Listed here are the net spin moment per atom, degree of spin polarisation near the Fermi level and density of states near the Fermi level of 8 crystals that contain iron, each value calculated with r2SCAN in VASP. All calculations start from structures that I relaxed earlier with PBE.

| crystal | net moment per atom (μB) | degree of spin polarisation (%) | DOS within 0.2 eV of the Fermi level (states/eV per atom) |
|---|---|---|---|
| GdFePt (Imma) | 3.2 | 26.19 | 0.69 |
| Fe3Co (P4/mmm) | 2.4 | 29.12 | 0.36 |
| Fe3Co2Pt (P4/mmm) | 2.2 | 46.12 | 0.48 |
| Fe2Co7Pd (P3m1) | 1.8 | 67.02 | 0.80 |
| GaFe2Co (Heusler) | 1.8 | 56.48 | 0.69 |
| Fe3Ni3Pt (R3m) | 1.6 | 67.48 | 0.85 |
| FeNi3 (R-3m) | 1.2 | 71.07 | 0.96 |
| KScFe2O4 (P4/mmm) | 0.9 | 50.66 | 0.21 |

- The density of states near the Fermi level ranges from 0.21 states/eV per atom for KScFe2O4 to 0.96 states/eV per atom for FeNi3.
- Where the density of states near the Fermi level is higher, the degree of spin polarisation near the Fermi level tends to be higher too.
- The tendency does not hold for GdFePt and KScFe2O4. The density of states near the Fermi level of GdFePt is higher (0.69 states/eV per atom against 0.21 states/eV per atom), but its degree of spin polarisation near the Fermi level (26.19 %) is lower than that of KScFe2O4 (50.66 %).